For 10 crystals of the CdI2 type, the mean nearest-neighbour distance, density of states near the Fermi level and lattice parameter c were computed with VASP using PBEsol. The values are collected in the table below. The column for mean atomic mass stands apart from the others, being derived from the formula rather than calculated.

| crystal | mean atomic mass (u) | mean nearest-neighbour distance (Å) | DOS within 0.2 eV of the Fermi level (states/eV per atom) | c (Å) |
|---|---|---|---|---|
| Mg2Pb | 85 | 3.1744 | 0.32 | 7.63 |
| W2C | 127 | 2.1146 | 0.47 | 4.64 |
| TiTe2 | 101 | 2.7436 | 0.48 | 6.44 |
| Cr2C | 39 | 1.9361 | 0.72 | 4.21 |
| Sc2C | 34 | 2.2597 | 0.90 | 5.63 |
| FeMo2 | 83 | 2.5755 | 0.72 | 2.58 |
| ZrTe2 | 115 | 2.8811 | 0.35 | 6.58 |
| LiAu2 | 134 | 2.6831 | 0.25 | 6.83 |
| HfTe2 | 145 | 2.8603 | 0.31 | 6.61 |
| NiGe2 | 68 | 2.4045 | 0.36 | 5.42 |

The largest lattice parameter c in the table, 7.63 Å, belongs to Mg2Pb, whereas FeMo2 has the smallest, 2.58 Å. Broadly speaking, mean nearest-neighbour distance and lattice parameter c move together: the crystals whose mean nearest-neighbour distance is larger mostly show a larger lattice parameter c. Counter to this trend, the mean nearest-neighbour distance of FeMo2 (2.5755 Å) is larger than that of W2C (2.1146 Å), and yet the lattice parameter c of FeMo2 (2.58 Å) is smaller than that of W2C (4.64 Å). A clear trend appears in TiTe2 6.44 Å, ZrTe2 6.58 Å, HfTe2 6.61 Å: with each step down the group, the lattice parameter c increases.